Table below has 10 crystals that contain arsenic. Columns: longitudinal speed of sound, Debye temperature, mean nearest-neighbour distance and effective hole mass. All values calculated with PBEsol in VASP.

| crystal | longitudinal speed of sound (km/s) | elastic Debye temperature (K) | mean nearest-neighbour distance (Å) | hole mass (mₑ) |
|---|---|---|---|---|
| Nb2Fe2SbAs (P-4m2) | 6.107 | 436.7 | 2.4882 | 0.994 |
| Nb4Fe4SbAs3 (P-43m) | 6.270 | 454.9 | 2.4559 | 0.942 |
| Sc2AgAsSe2 (I-4m2) | 3.819 | 136.8 | 2.5788 | 0.857 |
| Al3BAsP3 (Pmm2) | 7.489 | 525.3 | 2.2654 | 0.307 |
| Al2GaAs2P (Cm) | 5.899 | 395.1 | 2.3964 | 0.223 |
| Al3InAs4 (P-43m) | 5.199 | 331.2 | 2.4863 | 0.209 |
| Al2SbAs (C222) | 5.146 | 322.7 | 2.5202 | 0.205 |
| MgCdSi2As4 (I-4) | 4.908 | 302.8 | 2.4282 | 0.193 |
| Ga3As2P (Imm2) | 5.242 | 361.9 | 2.3877 | 0.118 |
| AlGaIn2As3P (Cm) | 4.784 | 302.9 | 2.4657 | 0.093 |

Debye temperature runs from 136.8 K for Sc2AgAsSe2 up to 525.3 K for Al3BAsP3. Sorting by Debye temperature roughly sorts by longitudinal speed of sound too. A higher Debye temperature mostly goes with a higher longitudinal speed of sound. AlGaIn2As3P is an exception with respect to MgCdSi2As4. Its Debye temperature is higher (302.9 K against 302.8 K), but its longitudinal speed of sound is lower (4.784 km/s against 4.908 km/s).